Computed formation energy and maximum zone-centre phonon frequency without LO shift of crystals of space group C2/m

Below are 12 crystals of space group C2/m. Their formation energy and maximum zone-centre phonon frequency without LO shift come from calculations with r2SCAN, run in the unnamed code.

```
crystal     formation energy (eV/atom)  max. phonon at Γ, no LO shift (cm⁻¹)
GaInSb2                           0.03                                 138.3
In2O3                            -1.75                                 646.2
LaMg2TaO6                        -3.09                                 810.3
Mg2TiGeO6                        -2.66                                 729.8
ThZr2O6                          -3.83                                 719.0
LaNbO4                           -3.27                                 808.8
YSc4N5                           -2.11                                 628.8
NbGaO4                           -2.57                                 919.2
BaW2Se6                          -0.75                                 284.2
ThTi2O6                          -3.62                                 763.2
Mg5SeS4                          -1.64                                 320.6
AlGa2Ag3O6                       -1.67                                 683.9
```

Compare the columns for maximum zone-centre phonon frequency without LO shift and formation energy. Where the maximum zone-centre phonon frequency without LO shift is higher, the formation energy is mostly lower. The tendency does not hold everywhere. Take NbGaO4 and ThZr2O6. The maximum zone-centre phonon frequency without LO shift of NbGaO4 is 919.2 cm⁻¹ and that of ThZr2O6 is 719.0 cm⁻¹, so NbGaO4 has the higher maximum zone-centre phonon frequency without LO shift. Even so, the formation energy of NbGaO4 is higher than that of ThZr2O6, -2.57 eV/atom compared with -3.83 eV/atom. Of the crystals in the table, 8 contain oxygen. These have a mean maximum zone-centre phonon frequency without LO shift of 760.0 cm⁻¹. The other crystals have a mean of 343.0 cm⁻¹.